The table we put together listed the defect formation energy and density of states near the Fermi level of 9 point defects in crystals that contain copper, all calculated with PBEsol in VASP 6.6.1.

| crystal | crystal structure | defect | defect formation energy (eV) | DOS within 0.4 eV of the Fermi level (states/eV per atom) |
|---|---|---|---|---|
| AlCu3 | Pmmm | Al vacancy, cell of 31 atoms | 1.7 | 0.30 |
| Al9CuAgIr | P4mm | Al vacancy (next to 8 Al and 4 Ir), cell of 23 atoms | 0.3 | 0.32 |
| Al5CuWMo | P4/mmm | Al-on-W antisite, cell of 32 atoms | 1.5 | 0.34 |
| Mg3Cu2As2Te | P4/mmm | Mg vacancy (6-fold site), cell of 31 atoms | 1.1 | 0.38 |
| Al4Cu | Immm | Al vacancy (next to 11 Al and 1 Cu), cell of 34 atoms | 0.6 | 0.39 |
| AlNiCu2 | F-43m | Cu vacancy (next to 4 Al and 4 Cu), cell of 31 atoms | 0.6 | 0.41 |
| CuO | P4_2/mmc | H interstitial, cell of 33 atoms | 0.2 | 0.52 |
| Cu3Ag2Se4 | P-43m | Cu-on-Ag antisite (site 2 of 2), cell of 36 atoms | -0.6 | 0.64 |
| Fe2Co3Cu3 | P4mm | Fe-on-Cu antisite (next to 2 Co, 6 Cu and 4 Fe), cell of 32 atoms | -0.1 | 0.88 |

As a tendency rather than a strict rule, the crystals with the higher densities of states near the Fermi level had the lower defect formation energies. The Mg vacancy in Mg3Cu2As2Te and the Al vacancy in Al9CuAgIr were among the cases that broke the trend. With 0.38 states/eV per atom, the Mg vacancy in Mg3Cu2As2Te had a density of states near the Fermi level that was higher than the 0.32 states/eV per atom of the Al vacancy in Al9CuAgIr, and still its defect formation energy of 1.1 eV was higher than the 0.3 eV of the Al vacancy in Al9CuAgIr. The 5 crystals that contain aluminium had a mean defect formation energy of 0.9 eV, compared with 0.2 eV for the others. All defects were taken as neutral, with energies referred to atoms exchanged with the pure elements.